Here are 8 crystals of space group P6_322 with their mean nearest-neighbour distance and formation energy, calculated with HSE06 using the unnamed code. Unlike the other columns, the mean atomic mass is simply worked out from the formula.

```
crystal	mean nearest-neighbour distance (Å)	mean atomic mass (u)	formation energy (eV/atom)
Al5W	2.74	53.1	-0.18
Ca2ZnTe3	3.09	88.1	-1.22
BaGa2O4	1.98	48.7	-2.29
Mo3N	2.06	75.5	-0.14
Al5Mo	2.74	38.5	-0.28
W3N	2.09	141.4	0.02
Ti3N	2.06	39.4	-1.08
Zr3N	2.26	71.9	-1.03
```

The largest mean nearest-neighbour distance belongs to Ca2ZnTe3 (3.09 Å), while BaGa2O4 has the smallest (1.98 Å). For these crystals, the mean atomic mass does not follow the mean nearest-neighbour distance in any obvious way. Take W3N and Ti3N. Their mean nearest-neighbour distance is almost equal (2.09 Å against 2.06 Å), while their mean atomic mass differs clearly (141.4 u against 39.4 u).